### Density of states near the Fermi level, density and volume per atom across crystals that contain niobium

This table lists 13 crystals that contain niobium. For each one it gives the density of states near the Fermi level, density and volume per atom. All values were calculated with PBE in Quantum ESPRESSO.

\begin{tabular}{lrrrr}
\hline
crystal & structure & DOS within 0.2 eV of the Fermi level (states/eV per atom) & density (g/cm³) & volume per atom (Å³) \\
\hline
TaNb4 & Fmmm & 1.486 & 10.1 & 18.1 \\
Nb2AlC & P6\_3/mmc & 0.406 & 6.4 & 14.6 \\
NbMoSi4 & Cmmm & 0.290 & 5.9 & 14.2 \\
KNb2BiO6 & P4/mmm & 0.436 & 6.6 & 13.4 \\
TaNbN2 & P3m1 & 0.247 & 9.5 & 13.2 \\
NbO2 & P4\_2/mnm & 0.518 & 5.8 & 12.0 \\
HfNbC2 & P4/mmm & 0.303 & 10.3 & 11.9 \\
Hf3NbN4 & P4/mmm & 0.343 & 12.3 & 11.5 \\
ZrTiNb2N4 & C2/m & 0.345 & 7.3 & 10.9 \\
TaNb2VC4 & R3m & 0.405 & 9.0 & 10.7 \\
TiNb2N3 & P-6m2 & 0.414 & 7.2 & 10.6 \\
Ti3Nb2C2N3 & R3m & 0.415 & 6.4 & 10.3 \\
NbCrN2 & P-6m2 & 0.593 & 7.4 & 9.7 \\
\hline
\end{tabular}

The density runs from 5.8 g/cm³ for NbO2 up to 12.3 g/cm³ for Hf3NbN4. What about the density and the density of states near the Fermi level? In this table I don't see a clear link between them. Average the density over the 3 crystals that contain tantalum. You get 9.5 g/cm³. Over the rest, 7.6 g/cm³. The density of TaNb4 is 10.1 g/cm³. For HfNbC2 it's 10.3 g/cm³. Almost the same. But the density of states near the Fermi level is 1.486 states/eV per atom for one and 0.303 states/eV per atom for the other. These results say nothing about whether the crystals can be made. Some of them have only been proposed on paper.